## The densities of states near the Fermi level of crystals of space group R3m

The table below holds 6 crystals of space group R3m. Its columns give the densities of states near the Fermi level. The values come from calculations with r2SCAN+SOC in the unnamed code. The crystal structures were relaxed beforehand with PBEsol. Unlike the other columns, the mean atomic mass is not computed. It is taken from the formula.

```
crystal   mean atomic mass (u)  DOS within 0.2 eV of the Fermi level (states/eV per atom)
InBiSbAs                130.12                                                       0.51
GaBiSbAs                118.85                                                       0.49
AlBiSbAs                108.16                                                       0.46
SrZnGaPt                104.45                                                       0.41
Si2GeC                   35.20                                                       0.16
Ga3Sb2N5                 52.27                                                       0.16
```

In AlBiSbAs 0.46 states/eV per atom, GaBiSbAs 0.49 states/eV per atom, InBiSbAs 0.51 states/eV per atom, one element moves down its group. At each step the density of states near the Fermi level increases. The density of states near the Fermi level and the mean atomic mass tend to go together. A higher density of states near the Fermi level mostly comes with a higher mean atomic mass. Among the crystals that contain bismuth, 3 in all, the mean density of states near the Fermi level is 0.49 states/eV per atom. Among the remaining ones it is 0.24 states/eV per atom.